Calculated values of density and volume per atom: crystals of space group Pmm2

This entry collects density and volume per atom for 9 crystals of space group Pmm2. The values come from SCAN calculations carried out in VASP. The mean atomic mass given for each crystal follows from its formula alone.

```
crystal	density (g/cm³)	volume per atom (Å³)	mean atomic mass (u)
NbCrW2C4	11.5	10.1	70
NbNi6Mo	9.6	11.7	68
Co2NiPtSi2Ge2	9.5	12.6	72
TaNb3N4	9.8	10.9	64
AlGaAsN	4.8	16.0	46
Ta3CN2	14.0	11.5	97
BaCaAsI	3.3	47.6	95
Pb11Bi	11.3	30.5	207
AlInSbAs	4.9	28.5	85
```

Crystals with a larger volume per atom generally have a lower density, though not without exception. The tendency does not hold for Pb11Bi and Co2NiPtSi2Ge2. Although Pb11Bi has a larger volume per atom (30.5 Å³, against 12.6 Å³ for Co2NiPtSi2Ge2), its density of 11.3 g/cm³ is higher than the 9.5 g/cm³ of Co2NiPtSi2Ge2. The mean atomic mass of Pb11Bi is 207 u, compared with 72 u for Co2NiPtSi2Ge2. Since density is mean atomic mass divided by volume per atom, this is why Pb11Bi is the denser crystal even though each of its atoms takes up more room. In terms of volume per atom, BaCaAsI comes top with 47.6 Å³ and NbCrW2C4 bottom with 10.1 Å³. Crystals that contain arsenic, of which there are 3, have a mean volume per atom of 30.7 Å³. The rest average 14.6 Å³.